**Results for films that contain copper: band gap, ionisation energy and electron affinity**

Below are 7 films that contain copper with their band gap, ionisation energy and electron affinity, each calculated with PBEsol using CP2K 2026.2. A separate method, r2SCAN, supplies the relaxed crystal structures used here.

| crystal | crystal structure | film | band gap (eV) | ionisation energy (eV) | electron affinity (eV) |
|---|---|---|---|---|---|
| CuAgS(010) | Pnma | 5.9 Å | 1.48 | 5.347 | 3.862 |
| AlInCu2O4(10-10) | P-3m1 | 10.6 Å | 0.24 | 4.926 | 4.682 |
| CaCu2O3(100) | Pmmn | 4.1 Å | 0.30 | 4.819 | 4.520 |
| CuSi2N3(110) | Cmc2_1 | 9.5 Å | 2.04 | 4.617 | 2.577 |
| BaCuO2(001) | Cmcm | 8.0 Å | 0.73 | 3.648 | 2.915 |
| SrCaCu2P2(11-20) | P-3m1 | 8.0 Å | 0.69 | 3.522 | 2.835 |
| LaCuSeO(100) | P4/nmm | 6.0 Å | 0.98 | 3.259 | 2.274 |

In most pairs of crystals, the one with the larger electron affinity also has the higher ionisation energy. One exception involves AlInCu2O4(10-10) and CuAgS(010). The electron affinity of AlInCu2O4(10-10) (4.682 eV) exceeds that of CuAgS(010) (3.862 eV), while its ionisation energy (4.926 eV) is lower than that of CuAgS(010) (5.347 eV). The table places CuAgS(010) at the top in ionisation energy with 5.347 eV and LaCuSeO(100) at the bottom with 3.259 eV.